The volume per atom, density and Fermi velocity of 9 crystals with the Heusler structure were computed with LDA in VASP. The table collects the results.

| crystal | volume per atom (Å³) | density (g/cm³) | mean Fermi velocity (×10⁵ m/s) |
|---|---|---|---|
| MnGa2Ni | 11.5 | 9.11 | 3.6 |
| LiGa2Co | 11.7 | 7.30 | 6.0 |
| LiGa2Ni | 11.9 | 7.16 | 10.1 |
| TiNi2Pt | 12.4 | 12.10 | 2.7 |
| LiGa2Pt | 13.7 | 10.33 | 10.8 |
| InAuPd2 | 15.9 | 13.67 | 9.2 |
| Li2AuBi | 16.9 | 10.34 | 11.0 |
| Li2MgIn | 17.4 | 3.65 | 10.0 |
| Mg2CdAg | 18.2 | 6.15 | 12.8 |

Mg2CdAg has the largest volume per atom, at 18.2 Å³, and MnGa2Ni the smallest, at 11.5 Å³. Crystals with a higher Fermi velocity mostly have a larger volume per atom as well. For LiGa2Co and TiNi2Pt the order is not as expected. LiGa2Co has a higher Fermi velocity (6.0 ×10⁵ m/s against 2.7 ×10⁵ m/s) and a smaller volume per atom (11.7 Å³ against 12.4 Å³). With almost equal Fermi velocities (10.1 ×10⁵ m/s and 10.0 ×10⁵ m/s), LiGa2Ni and Li2MgIn still differ in volume per atom: 11.9 Å³ against 17.4 Å³.